Calculated electron affinity and minimum direct gap of films with (010) faces

Below are the electron affinity and minimum direct gap of 13 films with (010) faces. They were calculated with r2SCAN. The program was VASP.

```
crystal           crystal structure    film  electron affinity (eV)  minimum direct gap (eV)
ZrHfO4(010)                      Pc  10.5 Å                   2.965                    4.480
Al2SiGeO7(010)                   Cm   7.8 Å                   4.091                    3.661
Ga2In2SbAs3(010)                 Cm   8.4 Å                   3.856                    1.215
ScInN2(010)                    C2/m   6.5 Å                   3.909                    0.545
Al2Ga2AsP3(010)                  Cm   9.8 Å                   4.404                    1.561
YCN(010)                       C2/m   9.3 Å                   2.357                    0.544
Ga3AlN4(010)                     Cm   7.9 Å                   3.619                    2.324
Na2HfZnO4(010)                 C2/m   6.3 Å                   2.305                    3.057
CaLiN(010)                     Pnma   7.3 Å                   2.068                    1.159
ZrO2(010)                    P2_1/c   7.8 Å                   1.259                    2.545
ScIn2Cu3O6(010)                C2/m  14.8 Å                   3.457                    0.847
AlGa2As2P(010)                   Cm   5.9 Å                   4.883                    1.016
B3SbAs2(010)                   Imm2  20.9 Å                   4.660                    1.277
```

Knowing the electron affinity of a crystal here says little about its minimum direct gap. Of the crystals in the table, 5 contain oxygen. For these, the minimum direct gap averages 2.918 eV. For the rest, it averages 1.205 eV. ZrHfO4(010) has the largest minimum direct gap in the table, at 4.480 eV. YCN(010) has the smallest, at 0.544 eV.